### Crystals of space group Pmn2_1: formation energy, mean nearest-neighbour distance and band gap

The table lists the formation energy, mean nearest-neighbour distance and band gap of 10 crystals of space group Pmn2_1, calculated with LDA in SIESTA. The mean atomic mass in the table follows from the formula rather than from the calculations.

```
crystal	mean atomic mass (u)	formation energy (eV/atom)	mean nearest-neighbour distance (Å)	band gap (eV)
PtRuSiGe	99	-0.51	2.448	0.0
Pd2SiGe	78	-0.53	2.457	0.0
PdPtSiGe	101	-0.56	2.461	0.0
NiRuSi2	54	-0.65	2.315	0.0
CoIrSi2	77	-0.67	2.298	0.0
MgHg2S3	87	-0.76	2.465	0.4
MgSnTeS	76	-0.82	2.742	0.5
MgCd2S3	58	-0.99	2.467	1.6
MgZn2S3	42	-1.09	2.331	2.5
WSnO5	55	-2.14	1.880	0.7
```

The formation energy and the band gap tend to move in opposite directions: a higher formation energy usually comes with a smaller band gap. MgCd2S3 runs against this tendency: its formation energy is higher than that of WSnO5 (−0.99 eV/atom against −2.14 eV/atom), yet its band gap is larger (1.6 eV against 0.7 eV). When one element moves down its group and the rest stays the same, the band gap decreases each time: MgZn2S3 2.5 eV, MgCd2S3 1.6 eV, MgHg2S3 0.4 eV.